# Refractive index, effective electron mass and birefringence of crystals that contain germanium

For 6 crystals that contain germanium, the refractive index, effective electron mass and birefringence were calculated with PBEsol, using Quantum ESPRESSO 7.5, and the results are collected in the following table.

| crystal | long-wavelength refractive index | electron mass (mₑ) | birefringence, extraordinary less ordinary index |
|---|---|---|---|
| GeO2 (P4_12_12) | 1.723 | 0.45 | -0.01 |
| HfGeO3 (cubic perovskite) | 2.861 | 0.28 | 0.00 |
| TaIrGe (half-Heusler) | 4.292 | 0.26 | 0.00 |
| Si3Ge3N8 (R3) | 2.277 | 0.35 | 0.01 |
| GeC5 (P3m1) | 2.711 | 0.45 | 0.03 |
| SiGeO4 (I4_1md) | 1.973 | 0.34 | 0.07 |

The table shows a broad inverse tendency: where the effective electron mass is larger, the refractive index is usually lower. One departure concerns GeC5 and SiGeO4. With an effective electron mass of 0.45 mₑ, GeC5 exceeds SiGeO4 (0.34 mₑ), while its refractive index, at 2.711, is higher than that of SiGeO4, at 1.973.